**Maximum atomic spin moment and gap between filled and empty levels of aluminium vacancies in crystals that contain nitrogen**

The entries in the table are the maximum atomic spin moment and gap between filled and empty levels of 8 aluminium vacancies in crystals that contain nitrogen, computed with LDA in CP2K. The geometries entering these calculations come from an earlier relaxation with r2SCAN.

```
crystal     crystal structure                                      defect  max. spin moment of an atom (μB)  gap between filled and empty levels (eV)
AlN                  wurtzite                Al vacancy, cell of 35 atoms                             0.669                                     0.352
Al2GaInN4                  Pm  Al vacancy (site 2 of 2), cell of 31 atoms                             0.670                                     0.139
Al3Ga2InN6                 Cm  Al vacancy (site 2 of 3), cell of 35 atoms                             0.684                                     0.035
InAlN2                   P3m1                Al vacancy, cell of 35 atoms                             0.700                                     0.000
ScAl3Ga4N8                 Pm  Al vacancy (site 3 of 3), cell of 31 atoms                             0.763                                     0.194
Al5InN6                    R3  Al vacancy (site 1 of 3), cell of 23 atoms                             0.765                                     0.000
AlGaInN3                 P3m1                Al vacancy, cell of 23 atoms                             0.790                                     0.000
ScAl5N6                    R3  Al vacancy (site 2 of 3), cell of 23 atoms                             0.810                                     0.000
```

The maximum atomic spin moment and the gap between filled and empty levels run roughly against each other: a larger maximum atomic spin moment usually comes with a smaller gap between filled and empty levels. An exception is found in the Al vacancy in ScAl3Ga4N8 and the Al vacancy in Al3Ga2InN6, where the crystal with the larger maximum atomic spin moment, the Al vacancy in ScAl3Ga4N8 (0.763 μB against 0.684 μB), has the larger gap between filled and empty levels, 0.194 eV against 0.035 eV.